Computed minimum direct gap, mean nearest-neighbour distance and formation energy of selected crystals that contain lithium

The table lists the minimum direct gap, mean nearest-neighbour distance and formation energy of 10 crystals that contain lithium, calculated with r2SCAN in the unnamed plane-wave code.

```
crystal             minimum direct gap (eV)  mean nearest-neighbour distance (Å)  formation energy (eV/atom)
LiAlO2 (I4_1/amd)                     7.386                                 1.89                     −2.9386
Li2TiF6 (P4_2/mnm)                    5.107                                 1.90                     −3.5099
Cs2LiLaBr6 (Fm-3m)                    4.382                                 3.01                     −2.2256
LiNbO3 (C2/m)                         4.195                                 1.97                     −2.7382
LiAuS (Fddd)                          1.789                                 2.39                     −0.8405
NaLiS2 (P3m1)                         1.527                                 2.45                     −1.0233
NaLiCu2Se2 (Immm)                     1.216                                 2.41                     −0.6217
Li2PdSe2 (Immm)                       1.194                                 2.49                     −0.9052
Li5AgTe3 (P-62m)                      1.045                                 2.76                     −0.7828
LiIn2CuTe4 (I-4)                      1.014                                 2.67                     −0.5702
```

With 7.386 eV, LiAlO2 shows the largest minimum direct gap of the crystals listed, whereas LiIn2CuTe4 shows the smallest minimum direct gap, 1.014 eV. The data show a tendency for the minimum direct gap to be smaller in crystals whose formation energy is higher. Comparing LiAlO2 with Li2TiF6 gives a counterexample. The formation energy of LiAlO2 (−2.9386 eV/atom) exceeds that of Li2TiF6 (−3.5099 eV/atom), while the minimum direct gap of LiAlO2 (7.386 eV) is larger than that of Li2TiF6 (5.107 eV).